## Crystals that contain germanium: minimum direct gaps

For 19 crystals that contain germanium, the table gives minimum direct gaps. The values come from LDA calculations run in SIESTA. Geometries come from a prior relaxation with PBEsol. Unlike the other columns, the mean atomic mass needs no calculation beyond the formula.

| crystal | mean atomic mass (u) | minimum direct gap (eV) |
|---|---|---|
| SiGe5N8 (I-4) | 35.95 | 2.448 |
| Si5Ge3 (P3m1) | 44.79 | 0.554 |
| MgGeO3 (C2/c) | 28.99 | 2.502 |
| ZrHfGe2O6 (Pmm2) | 51.10 | 1.870 |
| SiGe (Pmma) | 50.36 | 0.556 |
| Ru4Si3Ge (R3) | 70.15 | 0.279 |
| GeC (wurtzite) | 42.32 | 2.900 |
| TiGeO4 (P6_3mc) | 30.75 | 4.302 |
| TiGeO4 (I4_1/a) | 30.75 | 2.619 |
| HfGe3O8 (Amm2) | 43.70 | 1.772 |
| HfGeO4 (Cmmm) | 52.52 | 1.384 |
| GeSnO3 (cubic perovskite) | 47.87 | 2.399 |
| Si3GeSn2 (Imm2) | 65.72 | 0.211 |
| SiGeO4 (I-4m2) | 27.45 | 3.914 |
| MgGeO3 (R-3) | 28.99 | 3.948 |
| ZrSi2GeO8 (I-4) | 29.00 | 2.256 |
| Si5Ge (I-4m2) | 35.51 | 0.518 |
| In2Ge2O7 (C2/m) | 44.26 | 1.838 |
| Si2Ge (P-3m1) | 42.93 | 1.101 |

The minimum direct gap is largest for TiGeO4 (P6_3mc) and smallest for Si3GeSn2, at 4.302 eV and 0.211 eV respectively. As a rule, the entries with a larger minimum direct gap are those with a lower mean atomic mass. ZrHfGe2O6 and Si5Ge go against this: ZrHfGe2O6 has the larger minimum direct gap of the two (1.870 eV against 0.518 eV), yet its mean atomic mass is higher, 51.10 u against 35.51 u. A mean minimum direct gap of 2.619 eV holds for the 11 crystals that contain oxygen, against 1.071 eV for the rest.